## Crystals of space group P4mm that contain nickel: density of states near the Fermi level, mean nearest-neighbour distance and net spin moment per atom

Consider 12 crystals of space group P4mm that contain nickel. For each of them, density of states near the Fermi level, mean nearest-neighbour distance and net spin moment per atom were calculated with PBE, using VASP, and the results are collected in the table.

| crystal | DOS within 0.2 eV of the Fermi level (states/eV per atom) | mean nearest-neighbour distance (Å) | net moment per atom (μB) |
|---|---|---|---|
| AlCoNiPt | 1.048 | 2.4976 | 0.343 |
| Co3Ni4Cu | 1.225 | 2.4706 | 0.920 |
| CoNi2Cu4Pt | 1.056 | 2.4805 | 0.270 |
| FeNi | 0.758 | 2.4985 | 1.588 |
| MnCoNiPt | 1.459 | 2.4868 | 1.265 |
| Co3Ni3Cu2 | 1.211 | 2.4868 | 0.840 |
| TiFeCoNi | 0.884 | 2.4764 | 0.813 |
| Fe2CoNi | 1.048 | 2.4631 | 1.829 |
| FeNiPtMo | 0.841 | 2.6033 | 0.844 |
| Mn2Fe3CoNi4 | 1.129 | 2.4766 | 1.280 |
| FeNi2Pt | 1.190 | 2.5389 | 1.083 |
| MnNi3Pt4 | 1.420 | 2.6136 | 0.827 |

Reading down the column, MnNi3Pt4 has the largest mean nearest-neighbour distance, 2.6136 Å, and Fe2CoNi the smallest, 2.4631 Å. Within this table, net spin moment per atom and mean nearest-neighbour distance show no clear relation.